### Gap between filled and empty levels and maximum shift of a host atom of point defects in crystals that contain lutetium

For each of 8 point defects in crystals that contain lutetium, the table shows the gap between filled and empty levels and maximum shift of a host atom. These are calculated values (r2SCAN, VASP).

| crystal | crystal structure | defect | gap between filled and empty levels (eV) | max. shift of a host atom (Å) |
|---|---|---|---|---|
| Lu2TaNbO8 | P2 | Nb-on-Lu antisite (site 2 of 2), cell of 24 atoms | 0.3 | 0.1 |
| LuNiBi | half-Heusler | Bi vacancy, cell of 23 atoms | 0.0 | 0.1 |
| LuScAlInO6 | R3 | Al-on-Sc antisite, cell of 40 atoms | 4.0 | 0.2 |
| LuYTa2O8 | C2 | O vacancy (site 4 of 4), cell of 23 atoms | 1.6 | 0.2 |
| LuYCl6 | P-6 | Cl vacancy (next to 8 Cl, 2 Lu and 1 Y), cell of 23 atoms | 0.7 | 0.4 |
| RbLuS2 | R-3m | Rb interstitial, cell of 29 atoms | 0.0 | 0.6 |
| La2LuY3O9 | P3m1 | Y vacancy (site 3 of 3), cell of 44 atoms | 0.0 | 0.8 |
| LuScTa2O8 | P2 | Ta vacancy (site 1 of 2), cell of 23 atoms | 0.4 | 0.8 |

In this set, the gap between filled and empty levels and the maximum shift of a host atom seem to vary independently of each other.